Elastic constant C13, shear modulus, elastic constant C12 and elastic constant C11 of crystals of space group R-3m

The table lists the elastic constant C13, shear modulus, elastic constant C12 and elastic constant C11 of 9 crystals of space group R-3m, calculated with PET-OMat-S in UPET.

```
crystal	C13 (GPa)	shear modulus (GPa)	C12 (GPa)	C11 (GPa)
Cs4NbBiBr12	2	2.6	3.8	9.85
Ge5Te3Se2	34	30.1	21.6	84.10
ZrFe6Ge4	66	60.3	82.9	249.10
Y4InN5	76	96.8	90.2	301.48
ScAlN2	87	140.7	126.0	437.90
ZnPdO2	98	50.5	85.2	153.76
NiRuGe4	98	22.5	113.4	146.27
CoNiSi2Ge2	116	39.9	109.8	194.74
CoRuMo4	182	15.1	198.4	208.86
```

The shear modulus generally follows the elastic constant C11. A higher elastic constant C11 usually comes with a higher shear modulus, though not in every case. CoRuMo4 and Ge5Te3Se2 go against this tendency. The elastic constant C11 of CoRuMo4 is higher (208.86 GPa against 84.10 GPa), while its shear modulus is lower: 15.1 GPa against 30.1 GPa. The elastic constant C11 ranges from 9.85 GPa for Cs4NbBiBr12 to 437.90 GPa for ScAlN2.